The following table holds calculated work function and density of states near the Fermi level for 11 films that contain gallium. We run all calculations with PBEsol in VASP.

```
crystal,crystal structure,film,work function (eV),DOS within 0.2 eV of the Fermi level (states/eV per atom)
AlGa3Au4(001),–,"13 Å, Al at the surface",4.36,0.35
La2MnGa3Ge3(111),–,"10 Å, Ge at the surface",3.95,0.35
Li3Ga2(0001),R-3m,18.4 Å,4.33,0.36
GaInSb2(010),Cm,14.1 Å,4.29,0.42
LiGaPd2(110),Heusler,8.4 Å,4.16,0.44
AlGaNiPd(110),P4mm,6.2 Å,4.82,0.46
Ga2AsN(110),C2/m,6.8 Å,4.42,0.46
AlGaNi2(110),Heusler,6.1 Å,4.81,0.53
GaPt2Sb(100),Pmn2_1,5.7 Å,4.83,0.56
GaP(001),rock salt,5.1 Å,5.31,0.59
AlGaFe3(10-11),R-3m,16.7 Å,4.38,0.76
```

The table shows a tendency for work function and density of states near the Fermi level to rise together. The tendency does not hold for AlGa3Au4(001) and LiGaPd2(110). With 4.36 eV against 4.16 eV, AlGa3Au4(001) has the larger work function, yet its density of states near the Fermi level (0.35 states/eV per atom) is lower than that of LiGaPd2(110) (0.44 states/eV per atom).

AlGaNiPd(110) and AlGaFe3(10-11) likewise go against it. With 4.82 eV, AlGaNiPd(110) has a larger work function than AlGaFe3(10-11) with 4.38 eV, yet the density of states near the Fermi level of AlGaNiPd(110) (0.46 states/eV per atom) is lower than that of AlGaFe3(10-11) (0.76 states/eV per atom). A nearly equal work function (4.36 eV for AlGa3Au4(001), 4.38 eV for AlGaFe3(10-11)) does not bring a similar density of states near the Fermi level here, since the values are 0.35 states/eV per atom and 0.76 states/eV per atom.